Listed below are the maximum shift of a host atom and maximum gap near the Fermi level of 20 point defects in crystals that contain sodium. The numbers come from calculations with r2SCAN as the method and VASP 6.6.1 as the code.

\begin{tabular}{lrrrr}
\hline
crystal & crystal structure & defect & max. shift of a host atom (Å) & max. gap near the Fermi level (eV) \\
\hline
KNaCl2 & P4/mmm & Na vacancy, cell of 31 atoms & 0.347 & 5.730 \\
Na2MgC2O6 & R-3 & Mg vacancy, cell of 43 atoms & 0.240 & 5.255 \\
Na2MoO4 & spinel & Na vacancy, cell of 27 atoms & 0.121 & 4.656 \\
NaBiF6 & Fm-3m & Bi interstitial, cell of 33 atoms & 0.454 & 4.138 \\
NaCl & rock salt & Cl interstitial, cell of 33 atoms & 1.191 & 3.612 \\
NaHS & P2\_1/m & H vacancy, cell of 35 atoms & 0.087 & 3.168 \\
Na3CaYSe4 & P-43m & Ca-on-Y antisite, cell of 36 atoms & 0.150 & 3.082 \\
NaYS2 & R-3m & Na interstitial, cell of 29 atoms & 0.409 & 2.768 \\
NaLiSiH6 & F-43m & O interstitial, cell of 37 atoms & 1.430 & 2.489 \\
NaCrO2 & R-3m & Na vacancy, cell of 27 atoms & 0.085 & 2.276 \\
Na2Zn2O3 & P2\_1/c & Zn vacancy, cell of 27 atoms & 0.594 & 1.782 \\
NaS & P6\_3/mmc & Na vacancy (site 2 of 2), cell of 31 atoms & 0.111 & 1.671 \\
Na3BN2 & P2\_1/c & B interstitial, cell of 25 atoms & 1.182 & 1.159 \\
NaNO2 & Imm2 & N vacancy, cell of 31 atoms & 0.917 & 1.074 \\
Na2PdC2 & P-3m1 & Na interstitial, cell of 31 atoms & 0.413 & 0.925 \\
Na2SrCdSb2 & Pmc2\_1 & Cd vacancy, cell of 23 atoms & 0.286 & 0.713 \\
Na3Bi & P6\_3/mmc & Bi vacancy, cell of 23 atoms & 0.490 & 0.658 \\
Na6AsPS8 & P-4 & As-on-S antisite (next to 1 P), cell of 32 atoms & 0.216 & 0.650 \\
NaPSe2 & C2/m & Se vacancy (5-fold site), cell of 31 atoms & 1.043 & 0.648 \\
NaCdP & P6\_3mc & Na vacancy, cell of 23 atoms & 0.149 & 0.599 \\
\hline
\end{tabular}

- Of all crystals in the table, the Na vacancy in KNaCl2 has the largest maximum gap near the Fermi level, at 5.730 eV, and the Na vacancy in NaCdP the smallest, at 0.599 eV.
- The maximum gap near the Fermi level and the maximum shift of a host atom show no clear relation in this table.
- Although the Bi vacancy in Na3Bi (0.658 eV) and the Se vacancy in NaPSe2 (0.648 eV) hardly differ in maximum gap near the Fermi level, the maximum shift of a host atom is 0.490 Å for the first and 1.043 Å for the second.
- Averaged over the 3 crystals that contain phosphorus, the maximum gap near the Fermi level is 0.632 eV, and over the remaining ones it is 2.656 eV.